Values of minimum direct gaps were computed with PBE0@PBE in GPAW 26.7.0 for 7 crystals that contain indium. They are listed below. The calculations used crystal structures relaxed with PBE. The mean atomic mass is not a result of the calculations. It follows directly from the chemical formula.

| crystal | structure | mean atomic mass (u) | minimum direct gap (eV) |
|---|---|---|---|
| Al2GaInSb4 | P-4m2 | 91 | 1.61 |
| GaIn2P3 | Cmc2_1 | 65 | 2.23 |
| In2CdSe4 | I-4 | 94 | 2.31 |
| AlInP2 | R3m | 51 | 2.79 |
| Al2InN3 | P3m1 | 35 | 2.86 |
| Al3InO6 | Cm | 29 | 4.99 |
| NbInO4 | P2/c | 45 | 5.88 |

Of all crystals in the table, NbInO4 has the largest minimum direct gap, at 5.88 eV. Al2GaInSb4 has the smallest, at 1.61 eV. There is a tendency for the mean atomic mass to be lower in crystals whose minimum direct gap is larger. The trend is broken by In2CdSe4 and Al2GaInSb4. With 2.31 eV, In2CdSe4 has a larger minimum direct gap than Al2GaInSb4 with 1.61 eV, but the mean atomic mass of In2CdSe4 (94 u) is higher than that of Al2GaInSb4 (91 u).